What follows is a table of 16 crystals of space group P3m1, each given with its elastic constant C11, minimum optical phonon frequency and elastic constant C33. None of these figures was measured: they come from calculations with MACE-MPA-0, carried out in MACE 0.3.16.

```
crystal	C11 (GPa)	min. optical phonon at Γ (cm⁻¹)	C33 (GPa)
Co2NiSi2	311.77	147.31	350.70
Al2GaBN4	230.79	119.70	450.00
NbRuMo	390.67	93.09	333.02
Ti3Al2MoN2	305.20	92.79	343.61
Si7C5	262.37	92.54	320.92
Si5PbC6	390.75	76.61	432.51
CuIr	410.75	75.63	347.74
LiYTeO	85.89	74.10	113.21
GaBSbN	83.98	74.02	162.91
CdGeCO	73.79	53.25	199.69
NbRuCN	199.44	51.56	257.94
YAl2InN4	212.73	51.48	216.35
AlInBAs3	104.74	46.86	128.47
Al5NiCuPt2	141.61	35.70	148.82
Zn2GeO3	109.18	34.72	117.64
AlBiAsP	87.67	18.28	60.73
```

As a rule, though not without exceptions, the minimum optical phonon frequency rises with the elastic constant C33. The trend fails for YAl2InN4 against LiYTeO: YAl2InN4 leads in elastic constant C33 (216.35 GPa against 113.21 GPa), but its minimum optical phonon frequency is lower (51.48 cm⁻¹ against 74.10 cm⁻¹). The highest minimum optical phonon frequency in the table belongs to Co2NiSi2 (147.31 cm⁻¹), the lowest to AlBiAsP (18.28 cm⁻¹).